The volume per atom and lattice parameter c of crystals of the NiAs type

This table holds calculated volume per atom and lattice parameter c for 12 crystals of the NiAs type. The method was PBE, run in SIESTA.

| crystal | volume per atom (Å³) | c (Å) |
|---|---|---|
| HfSi | 20.1 | 6.66 |
| TaGe | 17.1 | 8.32 |
| AlSb | 24.2 | 6.41 |
| PtSb | 21.7 | 5.55 |
| SiGe | 18.7 | 5.94 |
| GaSe | 22.3 | 6.81 |
| CoTe | 18.0 | 5.35 |
| AlN | 8.7 | 4.90 |
| RhGe | 16.5 | 5.61 |
| CuBi | 22.4 | 5.17 |
| FePd | 13.9 | 8.69 |
| CdSe | 23.7 | 6.62 |

AlSb has the largest volume per atom in the table, at 24.2 Å³. AlN has the smallest, at 8.7 Å³. The table shows no clear relation between the volume per atom and the lattice parameter c.